Results for films that contain sulfur: band gap, surface energy, ionisation energy and electron affinity

This table collects the band gap, surface energy, ionisation energy and electron affinity of 9 films that contain sulfur. The values come from PBE calculations carried out in Quantum ESPRESSO 7.5.

\begin{tabular}{lrrrrrr}
\hline
crystal & crystal structure & film & band gap (eV) & surface energy (J/m²) & ionisation energy (eV) & electron affinity (eV) \\
\hline
AlInS3(11-20) & R3c & 9.5 Å & 1.363 & 0.347 & 6.2 & 4.82 \\
In2S3(10-11) & R-3c & 5.5 Å & 1.381 & 0.274 & 6.1 & 4.73 \\
MgHg4S5(11-20) & R3m & 8.4 Å & 1.011 & 0.212 & 5.8 & 4.74 \\
Li2ScBiS4(010) & C2/m & 7.6 Å & 2.440 & 0.462 & 5.7 & 3.22 \\
Al2SeS(100) & Pmn2\_1 & 3.7 Å & 2.209 & 0.435 & 5.6 & 3.41 \\
Y2Se2S(11-20) & P-6m2 & 4.4 Å & 0.946 & 0.544 & 4.9 & 3.97 \\
MnCdS2(100) & Pmn2\_1 & 6.1 Å & 0.637 & 0.404 & 4.9 & 4.25 \\
K2S3(100) & Cmc2\_1 & 3.7 Å & 1.765 & 0.252 & 4.8 & 3.01 \\
NaBiSeS(100) & Pmn2\_1 & 6.3 Å & 1.130 & 0.167 & 4.5 & 3.35 \\
\hline
\end{tabular}

The highest ionisation energy in the table belongs to AlInS3(11-20) (6.2 eV), the lowest to NaBiSeS(100) (4.5 eV). The electron affinity and the ionisation energy broadly increase together across the table. Compare Y2Se2S(11-20) and Li2ScBiS4(010). The electron affinity is larger for Y2Se2S(11-20) (3.97 eV) than for Li2ScBiS4(010) (3.22 eV), while the ionisation energy is lower for Y2Se2S(11-20) (4.9 eV) than for Li2ScBiS4(010) (5.7 eV). Crystals that contain selenium, 3 in number, show a mean ionisation energy of 5.0 eV, while the others show 5.6 eV.